## Results for crystals of space group I4/mmm: density of states near the Fermi level and net spin moment per atom

This page collects calculated density of states near the Fermi level and net spin moment per atom for 10 crystals of space group I4/mmm. The calculations used PBEsol as implemented in FLEUR. The crystal structures were relaxed beforehand with PBE.

| crystal | DOS within 0.2 eV of the Fermi level (states/eV per atom) | net moment per atom (μB) |
|---|---|---|
| MnAu2 | 0.33 | 1.3 |
| LaCo2P2 | 0.73 | 0.2 |
| Fe2Ni | 0.82 | 1.9 |
| FeCo2Pd2 | 0.88 | 1.4 |
| FeCo2Pt2 | 0.92 | 1.4 |
| FeCo2Ni2 | 1.14 | 1.4 |
| Fe4Co | 1.20 | 2.2 |
| AlCo2Ni | 1.21 | 0.7 |
| Ni5Cu3 | 1.30 | 0.2 |
| MnNi4 | 1.53 | 1.1 |

Among the 5 crystals that contain iron, the net spin moment per atom averages 1.7 μB. The other crystals average 0.7 μB. Knowing the net spin moment per atom of a crystal in this table says little about its density of states near the Fermi level.